### Calculated maximum atomic spin moment and gap between filled and empty levels for point defects in crystals that contain sulfur

The table lists maximum atomic spin moment and gap between filled and empty levels for 8 point defects in crystals that contain sulfur. All values were calculated with LAK in VASP. Relaxation of the structures was done earlier, with PBE+D3(BJ).

| crystal | crystal structure | defect | max. spin moment of an atom (μB) | gap between filled and empty levels (eV) |
|---|---|---|---|---|
| ZrSn2Se2S4 | P3m1 | Nb-doped, cell of 36 atoms | 0.7 | 0.00 |
| TiSn2S6 | P-3m1 | Ta-doped, cell of 36 atoms | 0.2 | 0.00 |
| Al4Se3S | P3m1 | Fe-doped, cell of 32 atoms | 3.7 | 0.40 |
| Sb2SeSI2 | Pmn2_1 | Si-doped, cell of 24 atoms | 0.2 | 0.85 |
| W2SeS3 | P3m1 | 25% V | 1.0 | 0.00 |
| MoSeS | P6_3mc | Bi-doped, cell of 24 atoms | 0.3 | 0.00 |
| Sn3SeS5 | P3m1 | P-doped, cell of 36 atoms | 0.3 | 0.20 |
| Al2SeS | P-6m2 | Br-doped, cell of 32 atoms | 0.1 | 0.34 |

In this table, gap between filled and empty levels and maximum atomic spin moment show no clear relation.